Calculated values of formation energy, band gap and effective electron mass for crystals that contain boron

For 8 crystals that contain boron, I calculated the formation energy, band gap and effective electron mass with PBE as implemented in CP2K. The results are collected in the following table. Note on the mean atomic mass: it follows from the formula and does not depend on the calculations.

| crystal | mean atomic mass (u) | formation energy (eV/atom) | band gap (eV) | electron mass (mₑ) |
|---|---|---|---|---|
| Al2GaB3As6 (Cm) | 50.47 | −0.041 | 0.3 | 0.27 |
| SiPbB12 (P4/mmm) | 26.07 | 0.295 | 0.4 | 0.29 |
| InBO3 (Pmmn) | 34.73 | −1.813 | 1.7 | 0.39 |
| AlGaBN3 (P3m1) | 24.92 | −0.727 | 3.0 | 0.41 |
| SnPbB2O6 (R-3) | 44.35 | −1.861 | 3.0 | 0.50 |
| Ba3Sn2B6O16 (P-1) | 35.94 | −2.337 | 2.8 | 0.74 |
| ScAl2GaB2N6 (Cm) | 22.86 | −0.969 | 2.7 | 0.96 |
| LaScB2O6 (R-3) | 30.15 | −3.012 | 4.6 | 1.83 |

In this set, the effective electron mass is largest for LaScB2O6 and smallest for Al2GaB3As6. There is a general tendency for the effective electron mass to be smaller when the formation energy is higher. For ScAl2GaB2N6 and SnPbB2O6, the trend is reversed: ScAl2GaB2N6 has the higher formation energy of the two (−0.969 eV/atom and −1.861 eV/atom), but the effective electron mass of ScAl2GaB2N6 (0.96 mₑ) is larger than that of SnPbB2O6 (0.50 mₑ). Band gaps calculated with PBE are usually smaller than measured ones. These calculations do not show whether all of these crystals can be made. Some of them exist only on paper.